The table below gives calculated band gaps for 13 crystals of space group P4/mmm, obtained with revPBE as implemented in VASP 6.6.1. The calculations use structures previously relaxed with a different method, PBE. Mean atomic mass depends only on the formula, so it is listed as given rather than computed.

```
crystal	band gap (eV)	mean atomic mass (u)
NiPt	0.00	127
WMo3	0.00	118
CsSnICl2	0.54	90
Cs2Sn2IBrCl4	0.64	85
CsSnBrCl2	0.70	80
Ba2MoPbO6	0.00	67
LaHf2CuO6	0.87	66
Ba2TiSnO6	2.20	54
BaHfFe2O6	0.00	52
BaHfTi2O6	0.00	51
LaZr2CuO6	0.81	48
LaTi2CuO6	1.03	39
FeCoSi4	0.00	38
```

Across these entries, mean atomic mass does not follow band gap in any obvious way. Of the crystals in the table, 3 contain titanium. Their mean band gap is 1.08 eV, whereas the others average 0.36 eV.